### Crystals of space group P-6m2 compared by density, mean nearest-neighbour distance and density of states near the Fermi level

The table below lists the density, mean nearest-neighbour distance and density of states near the Fermi level of 17 crystals of space group P-6m2, as calculated with PBE in VASP. Note the difference in kind: the mean atomic mass comes from the formula, not from the calculations.

| crystal | density (g/cm³) | mean nearest-neighbour distance (Å) | mean atomic mass (u) | DOS within 0.2 eV of the Fermi level (states/eV per atom) |
|---|---|---|---|---|
| Al3Cu3Rh2 | 6.8 | 2.4581 | 59.68 | 0.4 |
| FeBC | 5.5 | 1.8605 | 26.22 | 0.3 |
| InSb2P3 | 4.6 | 2.6881 | 75.21 | 0.4 |
| Ti3CrN4 | 5.5 | 2.1045 | 31.45 | 0.7 |
| HfTaNb2C4 | 9.1 | 2.1606 | 74.16 | 0.3 |
| Mn2PI | 5.5 | 2.6144 | 66.94 | 0.7 |
| Al3Cu3Ir2 | 9.2 | 2.4703 | 82.00 | 0.4 |
| Hf2W3N5 | 14.8 | 2.2082 | 97.85 | 0.4 |
| CaLiY6 | 3.7 | 3.5372 | 72.56 | 2.0 |
| Sc2CdPbO6 | 5.9 | 2.1257 | 50.55 | 0.1 |
| Cd2BiCl | 5.8 | 2.9248 | 117.31 | 0.3 |
| Co5Cu | 9.0 | 2.4567 | 59.70 | 0.9 |
| MgHfHg6 | 13.1 | 3.0547 | 175.79 | 0.5 |
| InAg4Ge | 8.9 | 2.8060 | 103.16 | 0.3 |
| Cr2CN | 6.6 | 2.0233 | 32.50 | 0.5 |
| TaNb4C2N3 | 9.2 | 2.2294 | 61.86 | 0.4 |
| AlCo4Ge | 8.0 | 2.3671 | 55.89 | 1.6 |

As a rule, though not always, the crystals whose mean atomic mass is higher are also those whose mean nearest-neighbour distance is larger. Not every pair fits, however. For HfTaNb2C4 and Al3Cu3Rh2 the mean atomic mass is 74.16 u and 59.68 u, and the mean nearest-neighbour distance is 2.1606 Å and 2.4581 Å, so the higher mean atomic mass here goes with the smaller mean nearest-neighbour distance. Looking down the column for mean nearest-neighbour distance, we find the largest value for CaLiY6 (3.5372 Å) and the smallest for FeBC (1.8605 Å).

These calculations cannot tell us whether every crystal listed can be made in practice, and several exist only on paper.